Crystals that contain arsenic: maximum atomic spin moments

This table holds calculated maximum atomic spin moments for 9 crystals that contain arsenic. The method was LDA, and the program was GPAW 26.7.0. Relaxation of the structures preceded these runs and used rev-vdW-DF2. The mean atomic mass was not computed in these runs. It is set by the composition.

```
crystal            mean atomic mass (u)  max. spin moment of an atom (μB)
VPbAsN (P3m1)                     86.77                             0.828
Fe2AsI (P4mm)                     78.38                             2.187
Fe2AsCl (P4mm)                    55.52                             2.210
MnNiAs2S6 (C2)                    45.58                             1.337
VCrAs2Cl2 (P-6m2)                 53.95                             0.654
MnAsSe3 (C2/m)                    73.35                             2.514
Mn2AsCl (P4mm)                    55.06                             3.239
BaMnAsCl (Cm)                     75.66                             3.861
CoAs2PCl2 (C2)                    51.78                             1.512
```

In this set, the mean atomic mass does not follow the maximum atomic spin moment.